The table below gives the mean nearest-neighbour distance and band gap of 15 crystals that contain potassium, calculated with rev-vdW-DF2 in VASP.

| crystal | mean nearest-neighbour distance (Å) | band gap (eV) |
|---|---|---|
| KScO2 (R-3m) | 2.29 | 3.60 |
| KI (Cmcm) | 3.49 | 3.46 |
| KScH2F2 (R3m) | 2.15 | 3.37 |
| KLiSe (P4/nmm) | 2.87 | 2.55 |
| K2CdI2F2 (P4/mmm) | 2.66 | 2.35 |
| KIO3 (R3m) | 2.07 | 2.17 |
| K2TaNbO6 (R3m) | 2.12 | 1.95 |
| KGaBr2Cl2 (C2/m) | 2.58 | 1.63 |
| K2SnAs2S6 (P-3) | 2.48 | 1.11 |
| KNaAlGaTe4 (I222) | 2.87 | 0.76 |
| KAsO2 (R-3m) | 2.35 | 0.59 |
| KSbO2 (R-3m) | 2.47 | 0.21 |
| K4NCl (P-6m2) | 2.98 | 0.00 |
| K4BiAsO5 (Amm2) | 2.22 | 0.00 |
| KGaO2 (P4/mmm) | 2.14 | 0.00 |

For KScH2F2 and KGaO2, the mean nearest-neighbour distance is almost the same (2.15 Å against 2.14 Å), whereas the band gap differs clearly (3.37 eV against 0.00 eV). There is no clear connection between the mean nearest-neighbour distance and the band gap of these crystals. Taking only the 3 crystals that contain iodine, the band gap averages 2.66 eV. The remaining crystals average 1.31 eV.